Results for crystals that contain carbon: minimum direct gaps

Below are 10 crystals that contain carbon with their minimum direct gaps, as calculated in GPAW 26.7.0 with LDA. These calculations start from structures that had already been relaxed with rev-vdW-DF2. Unlike the other columns, the mean atomic mass needs no calculation beyond the formula.

```
crystal            minimum direct gap (eV)  mean atomic mass (u)
ZrPbCO (P3m1)                         0.38                  81.6
SrSnCO (P3m1)                         0.60                  58.6
Zn3SeC (R32)                          0.95                  57.4
Zn3CO (R32)                           1.44                  44.8
SiSnC2 (P-3m1)                        0.96                  42.7
Ag2C2SN2O (Pm)                        2.24                  39.5
GeSiC2 (P-3m1)                        1.44                  31.2
SiC (P-6m2)                           1.67                  20.0
SiC (zinc blende)                     4.57                  20.0
SiC (P6_3/mmc)                        0.77                  20.0
```

In terms of minimum direct gap, ZrPbCO sits at the low end with 0.38 eV and SiC (zinc blende) at the high end with 4.57 eV. There is a rough trend that the mean atomic mass is lower where the minimum direct gap is larger. The trend breaks for Zn3CO and SiC (P6_3/mmc). Zn3CO has a minimum direct gap of 1.44 eV and SiC (P6_3/mmc) one of 0.77 eV, yet the mean atomic mass is 44.8 u for Zn3CO and 20.0 u for SiC (P6_3/mmc), so higher for Zn3CO.